Computed maximum atomic spin moments for a set of crystals of three elements

For 19 crystals of three elements, the maximum atomic spin moments are given in the following table. The values were obtained from calculations with PBEsol in Quantum ESPRESSO. It should be kept in mind that the mean atomic mass follows from the formula and is not a result of the calculations.

```
crystal	mean atomic mass (u)	max. spin moment of an atom (μB)
Fe2NF (R-3m)	36	1.35
FeNiB2 (P2_1/c)	34	0.24
MnPbO4 (Cmmm)	54	2.42
In2CoAu (P3m1)	121	1.44
InRuF4 (P-43m)	49	2.38
MnPtSi (half-Heusler)	93	3.08
Mn5Co4Ni (P4/mmm)	57	3.07
CoNi2Pd2 (I4mm)	78	1.93
FeCoPt2 (P4mm)	126	2.82
CdCuO2 (Pmc2_1)	52	0.56
SrMnO3 (C222_1)	38	2.35
VGaO3 (R32)	34	1.46
AlMo4S8 (F-43m)	51	0.08
MnHO2 (I4/m)	22	3.21
K6MnCl8 (Fm-3m)	38	4.37
MnAlSi (P4/nmm)	37	1.56
Co8AsP3 (Pm)	53	0.21
MnNi2Si (P4/mmm)	50	3.41
Hf2CrN3 (Immm)	75	2.05
```

The maximum atomic spin moment ranges from 0.08 μB for AlMo4S8 to 4.37 μB for K6MnCl8. A clear link between maximum atomic spin moment and mean atomic mass is not apparent in this set of crystals. The maximum atomic spin moment of In2CoAu (1.44 μB) is close to that of VGaO3 (1.46 μB). Their mean atomic mass, however, differs clearly, with 121 u for In2CoAu against 34 u for VGaO3. The table can be split into the 8 crystals that contain manganese and the rest. The mean maximum atomic spin moment is 2.93 μB for the first group and 1.32 μB for the second.